Arsenic-doped crystals: maximum gap near the Fermi level, change in volume per atom and substitution energy

The unnamed code was used with PBEsol to calculate maximum gap near the Fermi level, change in volume per atom and substitution energy. The calculations cover 13 arsenic-doped crystals. The table below gives the results.

```
crystal,crystal structure,defect,max. gap near the Fermi level (eV),change in volume (%),substitution energy (eV)
SnO2,Pa-3,"As-doped, cell of 24 atoms",0.5,9.288,6.184
Li2O,antifluorite,"As-doped, cell of 48 atoms",2.8,7.187,7.786
CaO,rock salt,"As-doped, cell of 32 atoms",2.2,5.815,8.018
LiTaO3,R3c,"As-doped, cell of 40 atoms",2.1,2.274,5.863
ZnS,P6_3mc,"As-doped, cell of 32 atoms",1.2,1.934,3.764
ZnAl2O4,spinel,"As-doped, cell of 56 atoms",2.5,1.734,6.468
Zn2CdS3,I-4m2,"As-doped, cell of 30 atoms",1.0,0.822,2.452
CdS,wurtzite,"As-doped, cell of 48 atoms",0.8,0.468,2.505
Sc2S3,Fddd,"As-doped, cell of 40 atoms",0.3,0.288,2.943
Mg2Cd3Se5,I-4m2,"As-doped, cell of 50 atoms",1.0,-0.046,2.230
Ga2Se2S,Imm2,"As-doped, cell of 45 atoms",1.3,-0.442,1.605
Zn3Ga2Se6,R3,"As-doped, cell of 33 atoms",0.9,-0.446,1.728
IrSnSe,P2_1/c,"As-doped, cell of 36 atoms",0.4,-0.755,0.726
```

The substitution energy and the change in volume per atom mostly rise together. Where the substitution energy is higher, the change in volume per atom is usually larger too. Compare As-doped CaO with As-doped SnO2. The substitution energy is 8.018 eV for As-doped CaO and 6.184 eV for As-doped SnO2, so it is higher for As-doped CaO. The change in volume per atom is 5.815 % for As-doped CaO and 9.288 % for As-doped SnO2, which is smaller for As-doped CaO. For As-doped CaO, the substitution energy is 8.018 eV. No other crystal in the table reaches this value. At the other end, As-doped IrSnSe has the lowest substitution energy, 0.726 eV.